For 8 crystals that contain magnesium I computed the density, volume per atom and formation energy using rMS-RPBEl as implemented in VASP. The values are collected below.

| crystal | structure | density (g/cm³) | volume per atom (Å³) | formation energy (eV/atom) |
|---|---|---|---|---|
| MgCdS2 | P3m1 | 3.36 | 24.79 | -0.992 |
| Mg2GeSnSe6 | R3 | 4.90 | 24.18 | -0.521 |
| Mg2TiGeSe6 | R3 | 4.61 | 23.14 | -0.752 |
| MgGeSe3 | R-3 | 4.80 | 23.07 | -0.450 |
| Mg2SiGeSe6 | R3 | 4.63 | 22.35 | -0.504 |
| MgZnS2 | P3m1 | 2.93 | 21.81 | -1.047 |
| MgSiSe3 | R-3 | 4.44 | 21.64 | -0.560 |
| MgSb2O6 | C2/m | 5.19 | 12.94 | -1.451 |

As far as I can tell, the formation energy and the density vary independently in this table. For the 5 entries that contain selenium, the mean density comes to 4.68 g/cm³, compared with 3.83 g/cm³ for all others.